# Elastic constant C13, bulk modulus, shear modulus and minimum optical phonon frequency across crystals of four elements, as calculated

UPET calculations at the PET-OMat-S level supplied the elastic constant C13, bulk modulus, shear modulus and minimum optical phonon frequency of the 11 crystals of four elements collected here.

| crystal | C13 (GPa) | bulk modulus (GPa) | shear modulus (GPa) | min. optical phonon at Γ (cm⁻¹) |
|---|---|---|---|---|
| HfCdSeO2 (P4/mmm) | 21.76 | 98.8 | 49.8 | −226.2 |
| NaMgGa2Ge2 (P3m1) | 26.39 | 45.3 | 9.3 | 84.1 |
| Mg8Te3Se4S (P3m1) | 28.20 | 40.0 | 13.4 | 19.1 |
| AlIn6As3P4 (R3m) | 29.41 | 55.9 | 30.0 | 27.6 |
| Mn2In2N3Cl3 (P-6m2) | 32.58 | 66.2 | 12.6 | 32.0 |
| Zn4CdSe3S2 (R3m) | 33.63 | 56.8 | 25.6 | 33.6 |
| Zn5CdSeS5 (P3m1) | 36.56 | 62.5 | 28.9 | 34.3 |
| SrCoCO2 (P4/mmm) | 37.01 | 125.4 | 37.4 | −197.4 |
| CaFeCoSb2 (I-4m2) | 61.89 | 71.8 | 28.2 | 80.1 |
| Hf2Ti2CN3 (R3m) | 151.51 | 249.4 | 156.3 | 86.2 |
| ZrNb4CrN6 (P3m1) | 206.45 | 260.8 | 95.1 | 72.6 |

Where the bulk modulus is higher, the shear modulus is usually higher too. One pair that goes against it is Mn2In2N3Cl3 and AlIn6As3P4. Although Mn2In2N3Cl3 has the higher bulk modulus, 66.2 GPa compared with 55.9 GPa, its shear modulus of 12.6 GPa is lower than the 30.0 GPa of AlIn6As3P4. Splitting the table helps: the 3 entries that contain nitrogen average 192.1 GPa in bulk modulus, the remaining ones 69.6 GPa. Where the table lists a frequency below zero, the frequency is in fact imaginary. The structure in this form is therefore not stable.